Listed here are minimum direct gaps for 10 crystals with the wurtzite structure. They were obtained from calculations with VASP at the PBEsol0 level. Structures were taken from a prior relaxation with PBEsol. The column of mean atomic mass is included for reference and is determined by composition alone.

```json
[
  {"crystal": "InAs", "mean atomic mass (u)": 94.87, "minimum direct gap (eV)": 0.97},
  {"crystal": "InN", "mean atomic mass (u)": 64.41, "minimum direct gap (eV)": 1.32},
  {"crystal": "GaSb", "mean atomic mass (u)": 95.74, "minimum direct gap (eV)": 1.44},
  {"crystal": "GaAs", "mean atomic mass (u)": 72.32, "minimum direct gap (eV)": 1.97},
  {"crystal": "InP", "mean atomic mass (u)": 72.90, "minimum direct gap (eV)": 2.09},
  {"crystal": "GaP", "mean atomic mass (u)": 50.35, "minimum direct gap (eV)": 2.82},
  {"crystal": "ZnO", "mean atomic mass (u)": 40.69, "minimum direct gap (eV)": 3.11},
  {"crystal": "AlAs", "mean atomic mass (u)": 50.95, "minimum direct gap (eV)": 3.15},
  {"crystal": "GaN", "mean atomic mass (u)": 41.87, "minimum direct gap (eV)": 3.92},
  {"crystal": "AlN", "mean atomic mass (u)": 20.49, "minimum direct gap (eV)": 6.22}
]
```

At the upper end of the minimum direct gap range is AlN with 6.22 eV. At the lower end is InAs with 0.97 eV. There is a tendency for the mean atomic mass to be lower in crystals whose minimum direct gap is larger, with some exceptions. A counterexample is InP against InN: its minimum direct gap is larger (2.09 eV against 1.32 eV), but its mean atomic mass of 72.90 u is higher than the 64.41 u of InN. Going down the group with the other elements unchanged (AlAs 3.15 eV, GaAs 1.97 eV, InAs 0.97 eV), the minimum direct gap decreases at each step. For the 3 crystals in the table that contain indium, the minimum direct gap averages 1.46 eV. The remaining crystals average 3.23 eV.